### Calculated formation energy, effective electron mass and band gap of crystals that contain lithium

For each of 13 crystals that contain lithium, the formation energy, effective electron mass and band gap given in the table were obtained from PBEsol calculations carried out with VASP 6.6.1.

| crystal | formation energy (eV/atom) | electron mass (mₑ) | band gap (eV) |
|---|---|---|---|
| Li4ScNbN4 (P2/m) | -1.13 | 0.6 | 0.9 |
| KLiH2Se2 (P-4m2) | -0.52 | 0.4 | 2.2 |
| Li2ScInO4 (P-3m1) | -2.31 | 0.4 | 2.4 |
| SrLi4Se2Cl2 (P4/mmm) | -1.53 | 0.7 | 2.8 |
| LiBrO3 (R3m) | -0.67 | 0.8 | 3.6 |
| Li2Si2O5 (Ccc2) | -2.71 | 0.6 | 5.2 |
| K4LiF5 (R-3m) | -2.69 | 0.6 | 6.1 |
| Li2HClO (Pnma) | -1.72 | 0.6 | 5.2 |
| Li2HF (C2/m) | -1.69 | 0.7 | 4.8 |
| Li2HIO (Pnma) | -1.54 | 0.4 | 4.3 |
| NaLi3Te2 (Pn-3m) | -0.95 | 0.4 | 2.5 |
| Li4AsH (I4_1/a) | -0.53 | 0.3 | 0.9 |
| LiVI2F (P2/m) | -1.30 | 1.2 | 0.3 |

Crystals with a larger band gap tend to have a lower formation energy, although the trend is not without exceptions. One departure from the trend concerns KLiH2Se2 and LiVI2F. With 2.2 eV against 0.3 eV, KLiH2Se2 has the larger band gap, but its formation energy (-0.52 eV/atom) is higher than that of LiVI2F (-1.30 eV/atom). The formation energy ranges from -2.71 eV/atom for Li2Si2O5 to -0.52 eV/atom for KLiH2Se2.